Calculated density, formation energy and minimum direct gap for crystals that contain tungsten

Listed are 6 crystals that contain tungsten with their density, formation energy and minimum direct gap, as calculated with vdW-DF in SIESTA 5.4.2.

| crystal | structure | density (g/cm³) | formation energy (eV/atom) | minimum direct gap (eV) |
|---|---|---|---|---|
| TiWO5 | I4mm | 4.111 | −2.583 | 0.741 |
| HfWO5 | I4mm | 5.275 | −2.772 | 1.519 |
| W3MoO12 | Pmmm | 6.119 | −2.297 | 0.294 |
| TiWO5 | Cc | 6.166 | −2.706 | 2.276 |
| Ba3WO6 | Fm-3m | 6.236 | −2.912 | 2.627 |
| HfWO5 | Cc | 8.076 | −2.887 | 2.328 |

Of the crystals listed, HfWO5 (Cc) has the highest density (8.076 g/cm³) and TiWO5 (I4mm) the lowest density (4.111 g/cm³). Where the minimum direct gap is larger, the density is mostly higher as well. TiWO5 (I4mm) departs from this. Its minimum direct gap is larger than that of W3MoO12 (0.741 eV against 0.294 eV), yet its density is lower (4.111 g/cm³ against 6.119 g/cm³).